The table below lists density and mean nearest-neighbour distance for 6 crystals of space group Pa-3 that contain oxygen, calculated with LDA in VASP.

```json
[
  {"crystal": "MgO2", "density (g/cm³)": 3.43, "mean nearest-neighbour distance (Å)": 1.6677},
  {"crystal": "InHO2", "density (g/cm³)": 6.68, "mean nearest-neighbour distance (Å)": 1.4496},
  {"crystal": "TaO2", "density (g/cm³)": 11.29, "mean nearest-neighbour distance (Å)": 2.0460},
  {"crystal": "IrO2", "density (g/cm³)": 13.06, "mean nearest-neighbour distance (Å)": 1.9844},
  {"crystal": "PbO2", "density (g/cm³)": 10.48, "mean nearest-neighbour distance (Å)": 2.1768},
  {"crystal": "RuO2", "density (g/cm³)": 8.07, "mean nearest-neighbour distance (Å)": 1.9592}
]
```

In most pairs of crystals, the one with the higher density also has the larger mean nearest-neighbour distance. An exception: IrO2 has a density of 13.06 g/cm³ against 10.48 g/cm³ for PbO2, so the higher value, but a mean nearest-neighbour distance of 1.9844 Å against 2.1768 Å, which is smaller. Mean nearest-neighbour distance is largest for PbO2 (2.1768 Å) and smallest for InHO2 (1.4496 Å).